### Computed minimum direct gap, density and mean nearest-neighbour distance for a set of crystals of four elements

Listed below are 10 crystals of four elements with their minimum direct gap, density and mean nearest-neighbour distance, calculated in VASP at the PBE level. The mean atomic mass follows from the chemical formula and is not a result of the calculations.

```
crystal     structure  mean atomic mass (u)  minimum direct gap (eV)  density (g/cm³)  mean nearest-neighbour distance (Å)
Al6Cd4SO12      I-43m                 36.33                    2.752             3.88                                1.887
ZrHfCd2O6        I4/m                 59.05                    1.194             7.43                                2.143
Cd4Bi6ICl          C2                155.49                    0.487             6.92                                2.858
Sr2ZnWO6        Fm-3m                 52.05                    3.110             6.65                                2.130
AlGaIn2P4        Fmm2                 56.28                    1.226             3.98                                2.431
Zn2CdSnO4          Pm                 53.23                    1.343             6.07                                2.058
Hf2VAlO8          I-4                 46.91                    1.799             7.48                                1.842
VCdAgO4          Pnma                 47.89                    1.948             5.70                                1.897
MgZnPb6Se8       P2/m                122.79                    0.301             7.43                                2.976
GaIn4AsP4        Imm2                 72.78                    0.273             4.67                                2.543
```

In the table, the minimum direct gap of Sr2ZnWO6 (3.110 eV) is the largest, and that of GaIn4AsP4 (0.273 eV) the smallest. In most cases, a higher mean atomic mass goes with a smaller minimum direct gap. Compared with GaIn4AsP4, Cd4Bi6ICl has a higher mean atomic mass (155.49 u against 72.78 u) but a minimum direct gap that is larger (0.487 eV against 0.273 eV). This pair runs against the tendency.